The table below lists the change in volume per atom and substitution energy of 18 phosphorus-doped crystals. All values were calculated with PBE+D3(BJ) in the unnamed code.

```
crystal     crystal structure                                                             defect  change in volume (%)  substitution energy (eV)
VWO4                    P-6m2                                          P-doped, cell of 24 atoms                  3.30                     4.189
Hf4SeS7                  P3m1                                          P-doped, cell of 36 atoms                 -1.31                     2.719
Sn4Se3S5                   Cm                                          P-doped, cell of 24 atoms                 -1.42                     2.120
NbWSe2S2                   Cm                                          P-doped, cell of 36 atoms                 -0.23                     1.907
W3MoS8                   Pmm2                                          P-doped, cell of 24 atoms                 -0.95                     1.798
Zr2Hf3Se10              P-3m1                                          P-doped, cell of 45 atoms                 -1.31                     1.797
NbWMo2S8                   Pm                                          P-doped, cell of 36 atoms                 -0.86                     1.763
SiSe2                    Ibam                                          P-doped, cell of 36 atoms                 -0.86                     1.621
Mo4Te3S5                 P3m1                                          P-doped, cell of 48 atoms                 -0.41                     1.449
Bi3Te2S                 P-3m1                                          P-doped, cell of 36 atoms                 -0.69                     1.308
GaSe                      R3m  P-doped, +2% biaxial strain in the (0001) plane, cell of 28 atoms                 -2.03                     1.298
Ge2Se3S                  P3m1                                          P-doped, cell of 24 atoms                 -1.07                     1.247
Bi2Sb4Te9                  Cm                                          P-doped, cell of 30 atoms                 -2.53                     1.024
InSbTe2S                  R3m                                          P-doped, cell of 35 atoms                 -1.81                     0.946
Bi2TeI                   R-3m                                          P-doped, cell of 32 atoms                 -2.23                     0.788
CrSiTe3                   R-3                                          P-doped, cell of 30 atoms                 -2.21                     0.685
Ga4Te3Se                P-3m1                                          P-doped, cell of 48 atoms                 -2.09                     0.604
WMo2SnTe8                  Pm                                          P-doped, cell of 24 atoms                 -1.54                     0.291
```

I found that a higher substitution energy usually went together with a larger change in volume per atom. An exception to this was P-doped Sn4Se3S5: its substitution energy (2.120 eV) was higher than that of P-doped Bi3Te2S (1.308 eV), but its change in volume per atom (-1.42 %) was smaller than that of P-doped Bi3Te2S (-0.69 %). A second departure from the tendency appeared for P-doped Hf4SeS7 against P-doped Mo4Te3S5. The higher substitution energy belonged to P-doped Hf4SeS7 (2.719 eV, compared with 1.449 eV for P-doped Mo4Te3S5), but the change in volume per atom we calculated for P-doped Hf4SeS7 (-1.31 %) is smaller than that for P-doped Mo4Te3S5 (-0.41 %). The defects had no charge, and the energies assumed that atoms were exchanged with the pure elements.